# Table of gap between filled and empty levels and maximum atomic spin moment for nitrogen vacancies in crystals that contain nitrogen

We calculated the gap between filled and empty levels and maximum atomic spin moment of 6 nitrogen vacancies in crystals that contain nitrogen with LDA, using CP2K 2026.2, and collected the results in this table. The structures used here come from an earlier relaxation with PBE.

| crystal | crystal structure | defect | gap between filled and empty levels (eV) | max. spin moment of an atom (μB) |
|---|---|---|---|---|
| Si3N4 | P31c | N vacancy (site 4 of 4), cell of 27 atoms | 0.0 | 0.260 |
| Ge3N4 | I-43d | N vacancy, cell of 27 atoms | 0.0 | 0.180 |
| ZnAl6SnN8 | Pm | N vacancy (site 4 of 6), cell of 31 atoms | 0.0 | 0.428 |
| ZnSiN2 | R3m | N vacancy (next to 1 Si), cell of 27 atoms | 0.0 | 0.261 |
| Ca2NF | R-3m | N vacancy, cell of 27 atoms | 0.1 | 0.154 |
| Si3Ge3N8 | Cc | N vacancy (site 4 of 8), cell of 27 atoms | 0.1 | 0.306 |

The gap between filled and empty levels doesn't follow the maximum atomic spin moment in any obvious pattern across this table. The maximum atomic spin moment ranges from 0.154 μB for the N vacancy in Ca2NF up to 0.428 μB for the N vacancy in ZnAl6SnN8.